A table of minimum optical phonon frequency, Debye temperature, formation energy and longitudinal speed of sound for crystals of space group Imm2 that contain nitrogen

For each of 18 crystals of space group Imm2 that contain nitrogen, we calculated the minimum optical phonon frequency, Debye temperature, formation energy and longitudinal speed of sound with PET-OMat-S, using UPET, and the results are collected in the table below.

| crystal | min. optical phonon at Γ (cm⁻¹) | elastic Debye temperature (K) | formation energy (eV/atom) | longitudinal speed of sound (km/s) |
|---|---|---|---|---|
| In5AsP3N | 46 | 286.7 | -0.097 | 4.551 |
| AlIn2As2N | 31 | 191.3 | -0.163 | 4.123 |
| Ga7As2P3N2 | 54 | 409.9 | -0.235 | 5.638 |
| Ga5AsP3N | 65 | 413.9 | -0.290 | 5.745 |
| AlGa2P2N | 94 | 503.7 | -0.446 | 6.741 |
| Al5AsP3N | 82 | 521.1 | -0.597 | 7.434 |
| HfWN2 | 106 | 505.4 | -0.860 | 6.006 |
| TaNb2CN2 | 112 | 567.7 | -0.865 | 6.961 |
| Nb3CrN4 | 174 | 732.9 | -0.920 | 8.309 |
| Ta3NbN4 | 142 | 607.2 | -1.187 | 6.938 |
| HfVN2 | 228 | 629.5 | -1.280 | 6.987 |
| TiTaN2 | 248 | 669.5 | -1.388 | 7.423 |
| HfTi2CN2 | 178 | 668.6 | -1.513 | 7.559 |
| HfTiVN3 | 124 | 586.4 | -1.523 | 6.968 |
| Zr2Ti2VN5 | 98 | 644.6 | -1.579 | 7.919 |
| ZrHf2CN2 | 126 | 532.1 | -1.583 | 6.302 |
| ZrHf3N4 | 123 | 502.0 | -1.775 | 5.985 |
| ZrHf2Ti2N5 | 115 | 579.9 | -1.776 | 6.868 |

The longitudinal speed of sound follows the Debye temperature fairly well here. In most pairs of crystals, the one with the higher Debye temperature also has the higher longitudinal speed of sound. Look at Ta3NbN4 and Al5AsP3N to see that the rule is not strict: Ta3NbN4 has a higher Debye temperature (607.2 K against 521.1 K), but a lower longitudinal speed of sound (6.938 km/s against 7.434 km/s). Nb3CrN4 stands out with the highest Debye temperature in the table (732.9 K), while the lowest Debye temperature belongs to AlIn2As2N (191.3 K). For Al5AsP3N 521.1 K, Ga5AsP3N 413.9 K, In5AsP3N 286.7 K, where one element is replaced by the next one down the same group, the Debye temperature goes down at each step. Taking the mean Debye temperature of the 5 crystals that contain arsenic gives 364.6 K, and the same mean for all the others gives 594.6 K.